# Net spin moment per atom, mean nearest-neighbour distance and density of crystals of space group P6/mmm that contain boron

For 6 crystals of space group P6/mmm that contain boron, the net spin moment per atom, mean nearest-neighbour distance and density were obtained from PBE calculations carried out with VASP, and the results are collected in the following table. Unlike the other columns, the mean atomic mass is determined by the formula alone and was not calculated.

```
crystal    net moment per atom (μB)  mean nearest-neighbour distance (Å)  density (g/cm³)  mean atomic mass (u)
MnB2                          0.602                               1.9029              5.6                    26
MgFeB4                        0.378                               1.9533              4.0                    21
HoB2                          1.251                               2.1561              8.7                    62
LaDyRu6B4                     0.419                               2.3347              9.8                    79
CrB2                          0.382                               1.9010              5.3                    25
Mg2CrB6                       0.156                               1.9654              3.4                    18
```

As a rule, those crystals whose net spin moment per atom is larger also have a density that is higher. Not every pair follows the trend. MnB2, whose net spin moment per atom is larger than that of LaDyRu6B4 (0.602 μB versus 0.419 μB), has a density of 5.6 g/cm³, which is lower than the 9.8 g/cm³ found for LaDyRu6B4. The net spin moment per atom is largest for HoB2, with 1.251 μB, and smallest for Mg2CrB6, with 0.156 μB.